The following table gathers 9 crystals that contain titanium, together with their minimum direct gap, effective hole mass, minimum optical phonon frequency and volume per atom as calculated at the r2SCAN level in the unnamed plane-wave code.

```
crystal                    minimum direct gap (eV)  hole mass (mₑ)  min. optical phonon at Γ (cm⁻¹)  volume per atom (Å³)
Ca2TiSnO6 (Pmm2)                              3.70            1.54                            67.81                 12.51
Mg2TiGeO6 (C2/m)                              2.85            1.01                           -97.34                  9.41
Ti2ZnGeO6 (R3)                                2.00            4.39                            66.45                 11.06
ZrHfTi2O8 (Cmm2)                              2.84            2.35                            19.13                 11.54
PbTiO3 (cubic perovskite)                     1.92            0.45                          -172.95                 12.19
ZrTiPb2O6 (Amm2)                              2.66            0.59                           -33.31                 13.75
TiO2 (rutile)                                 2.22            2.56                            76.95                 10.40
TiSi3O8 (C2/m)                                2.21            1.46                           143.98                  8.42
Ba2HfTiS6 (Fm-3m)                             0.31            0.58                           -86.81                 23.61
```

On the whole, the effective hole mass rises along with the minimum optical phonon frequency: where the minimum optical phonon frequency is higher, the effective hole mass is usually larger too. Contrary to this tendency, TiSi3O8 has a higher minimum optical phonon frequency than Ti2ZnGeO6 (143.98 cm⁻¹ against 66.45 cm⁻¹), while its effective hole mass is smaller (1.46 mₑ against 4.39 mₑ). As for the minimum optical phonon frequency, the two ends of the range are marked by TiSi3O8 with 143.98 cm⁻¹ and by PbTiO3 with -172.95 cm⁻¹.

When you look through the phonon frequencies in the table, keep in mind that a negative value stands for an imaginary frequency, so any such value shows that the structure is not stable in this form.